How crystals that contain aluminium compare in band gaps

The band gaps shown for these 11 crystals that contain aluminium are calculated values, obtained with PBE in FLEUR. All geometries had first been relaxed with PBE+D3(BJ), a different method from the one used here. Mean atomic masses are fixed by the formula alone and are not outputs of the calculations.

```json
[
  {"crystal": "AlB3PN3 (P3m1)", "band gap (eV)": 0.0, "mean atomic mass (u)": 17},
  {"crystal": "Al4TeSeS2 (P3m1)", "band gap (eV)": 0.5, "mean atomic mass (u)": 47},
  {"crystal": "AlInTe3 (Cm)", "band gap (eV)": 0.0, "mean atomic mass (u)": 105},
  {"crystal": "AlCuBr4 (C2/m)", "band gap (eV)": 1.2, "mean atomic mass (u)": 68},
  {"crystal": "Al2Se3 (P-3m1)", "band gap (eV)": 0.4, "mean atomic mass (u)": 58},
  {"crystal": "Al2TeSe (R3m)", "band gap (eV)": 1.0, "mean atomic mass (u)": 65},
  {"crystal": "AlB3SbN3 (P3m1)", "band gap (eV)": 0.0, "mean atomic mass (u)": 28},
  {"crystal": "Al4Se3S (P3m1)", "band gap (eV)": 1.2, "mean atomic mass (u)": 47},
  {"crystal": "Al2SeS (P-3m1)", "band gap (eV)": 1.2, "mean atomic mass (u)": 41},
  {"crystal": "AlBN2 (P-6m2)", "band gap (eV)": 2.3, "mean atomic mass (u)": 16},
  {"crystal": "AlInS3 (Cm)", "band gap (eV)": 1.1, "mean atomic mass (u)": 48}
]
```

There is no obvious trend linking band gap to mean atomic mass among these crystals.

These results say nothing about whether each crystal can be made. Some of them have so far existed only on paper.